Calculated formation energy, density and volume per atom: crystals that contain indium

Calculated formation energy, density and volume per atom are given here for 15 crystals that contain indium. The method is r2SCAN, and the program is VASP 6.6.1.

| crystal | formation energy (eV/atom) | density (g/cm³) | volume per atom (Å³) |
|---|---|---|---|
| Th2In (I4/mcm) | −0.29 | 10.4 | 30.8 |
| In3Ni2Au (Cmmm) | −0.23 | 9.7 | 18.7 |
| InCuAg (P-6m2) | 0.08 | 9.3 | 17.1 |
| In2TeO (R-3m) | −0.51 | 7.3 | 21.3 |
| AlIn4Sb4As (R-3m) | −0.05 | 6.6 | 26.2 |
| InCuSn2O6 (Amm2) | −1.24 | 6.3 | 13.4 |
| AgInTe2 (I-42d) | −0.38 | 5.8 | 34.1 |
| Al2In4Sb3N3 (Cm) | −0.28 | 5.6 | 22.6 |
| AlGa6InSb6As2 (Imm2) | −0.24 | 5.3 | 28.2 |
| In3As2P (C222) | −0.38 | 5.3 | 27.5 |
| AlIn3As4 (Pm) | −0.43 | 5.2 | 26.9 |
| In2B3P2N3 (Cm) | −0.15 | 5.2 | 11.8 |
| Zn2Al3InO8 (Cm) | −2.56 | 5.2 | 10.4 |
| AlGa2InP3N (Cm) | −0.42 | 4.3 | 18.8 |
| Al5InSbAs3P2 (Cm) | −0.52 | 3.8 | 23.9 |

Of the crystals in the table, AgInTe2 has the largest volume per atom, at 34.1 Å³. The smallest volume per atom belongs to Zn2Al3InO8, at 10.4 Å³. Sorting the table by the density does not bring the volumes per atom into any clear order.

The mean atomic mass, in u, is divided by the volume per atom, in Å³. The factor 1.6605 converts the result to g/cm³. This quotient is the density. The mean volume per atom is 15.0 Å³ for crystals that contain oxygen. There are 3 of them. The remaining crystals average 23.9 Å³.